Using revPBE in SIESTA 5.4.2, we calculated the maximum zone-centre phonon frequency without LO shift, band gap and minimum optical phonon frequency of 12 crystals that contain oxygen, which the table below summarizes.

| crystal | structure | max. phonon at Γ, no LO shift (cm⁻¹) | band gap (eV) | min. optical phonon at Γ (cm⁻¹) |
|---|---|---|---|---|
| Ca3SnO | Pm-3m | 275 | 0.0 | 81.16 |
| CuRhO2 | I4_1/amd | 455 | 0.0 | 44.47 |
| LiBiO3 | R-3 | 498 | 0.8 | 82.35 |
| ScAlIn2O4 | P-3m1 | 601 | 0.0 | 34.02 |
| TaWO4 | Cmmm | 669 | 0.0 | 120.29 |
| ScAlCu2O4 | P-3m1 | 723 | 1.7 | 45.56 |
| GeSnO4 | Cmmm | 725 | 0.0 | 68.33 |
| MgTiAl2O6 | R-3 | 730 | 3.1 | 135.42 |
| HfGeO4 | Cmmm | 755 | 1.2 | 123.53 |
| Zr2HfO6 | C2 | 918 | 4.8 | 19.06 |
| SnCO4 | I-4 | 932 | 2.4 | 157.76 |
| SnSiO4 | F-43m | 1032 | 2.3 | -154.17 |

A higher maximum zone-centre phonon frequency without LO shift is, in most cases, accompanied by a larger band gap. GeSnO4 departs from this trend. Its maximum zone-centre phonon frequency without LO shift is higher than that of LiBiO3 (725 cm⁻¹ against 498 cm⁻¹), yet its band gap is smaller (0.0 eV against 0.8 eV). Zr2HfO6 and SnCO4 have nearly the same maximum zone-centre phonon frequency without LO shift (918 cm⁻¹ and 932 cm⁻¹) but clearly different values of the band gap (4.8 eV and 2.4 eV). Any negative frequency in the phonon table corresponds to an imaginary mode. Such a mode means that the structure is not stable as given.